**Calculated density, formation energy and volume per atom for crystals that contain boron**

This table gathers calculated density, formation energy and volume per atom for 16 crystals that contain boron. The calculations were done in UPET with PET-OMat-S.

```
crystal     structure  density (g/cm³)  formation energy (eV/atom)  volume per atom (Å³)
FeCoB            Ima2             7.83                     −0.2892                 8.874
Ti2TaNbB8        Pmmm             7.07                     −0.8831                 8.920
ZrNb3B8        P6/mmm             6.60                     −0.7742                 9.573
CrFeBP         Pmn2_1             6.36                     −0.2096                 9.771
LaLuB4C4         P4/m             6.28                     −0.4570                10.706
AlBPN      I2_12_12_1             3.00                     −0.4492                11.435
ZnGeB2C        Pmn2_1             4.51                      0.4311                12.649
GaBAsN            R3m             5.35                     −0.2700                13.143
Cu2B2SeS3          C2             4.51                     −0.2836                14.891
InBAsN           P3m1             5.83                     −0.0664                15.267
VGe2B            P3m1             5.57                      0.3686                15.433
KAg2BN2        I4/mmm             5.24                      0.0457                15.504
NaBS2             R3m             2.25                     −0.3137                18.046
AlBAs2           P3m1             4.16                      0.0024                18.707
AlIn2B2P5         R3m             3.78                      0.0049                19.014
InBAs2            R3m             5.39                      0.2559                21.221
```

FeCoB has the highest density here, 7.83 g/cm³, while NaBS2 has the lowest density, 2.25 g/cm³. Crystals with a larger volume per atom mostly have a lower density. Not every pair fits. InBAs2 has a volume per atom of 21.221 Å³ and AlBPN one of 11.435 Å³, so the volume per atom of InBAs2 is larger, but the density of InBAs2 is higher: 5.39 g/cm³, compared with 3.00 g/cm³ for AlBPN. Because density equals the mean atomic mass over the volume per atom, a crystal with more room per atom can still be the denser one if its atoms are heavy enough. This is what happens for InBAs2, whose atoms average 68.9 u, against 20.7 u for AlBPN. Likewise, VGe2B has a larger volume per atom than ZnGeB2C (15.433 Å³ and 12.649 Å³, respectively), while its density is higher (5.57 g/cm³ against 4.51 g/cm³). VGe2B has the larger volume per atom, yet its atoms weigh 51.8 u on average, compared with 34.3 u for ZnGeB2C. Density is the mean atomic mass divided by the volume per atom, and here the difference in mass is large enough to make VGe2B the denser crystal. If we split the table, the 3 crystals that contain aluminium come to a mean density of 3.65 g/cm³, compared with 5.60 g/cm³ for the others.

A calculation of this type does not establish that a crystal can be made, and some of the crystals considered here exist only on paper.